# Calculated values of density and lattice parameter b across crystals of space group Cm

What follows is a table of density and lattice parameter b for 11 crystals of space group Cm, computed with LAMMPS at the Tersoff level. The mean atomic mass is included for reference and comes from the formula, not from the calculations.

```
crystal,density (g/cm³),b (Å),mean atomic mass (u)
SiC3,3.00,2.95,16.03
Si5C3,2.94,3.18,22.06
Si7Ge,2.75,3.86,33.65
Si5Ge2,3.27,3.89,40.81
Si9Ge5,3.49,3.90,43.99
Si7Ge5,3.68,3.91,46.65
Si3Ge2,3.63,3.91,45.90
Si5Ge,2.63,3.93,35.51
Si3Ge13,4.83,3.97,64.28
SiGe7,5.00,3.98,67.06
SiGe11,5.11,3.99,68.92
```

- The mean atomic masses and densities in the table broadly rise together, so that a crystal with a higher mean atomic mass usually also has a higher density.
- One departure from this trend is Si5Ge: its mean atomic mass of 35.51 u is higher than that of SiC3 (16.03 u), yet its density, 2.63 g/cm³, is lower than the 3.00 g/cm³ of SiC3.
- The atoms of Si5Ge occupy more room than those of SiC3, at 22.42 Å³ against 8.89 Å³ per atom. This is the entire reason why Si5Ge is the less dense crystal even though its atoms are heavier, because density is the mean atomic mass divided by the volume per atom.
- The density ranges from 2.63 g/cm³ for Si5Ge up to 5.11 g/cm³ for SiGe11.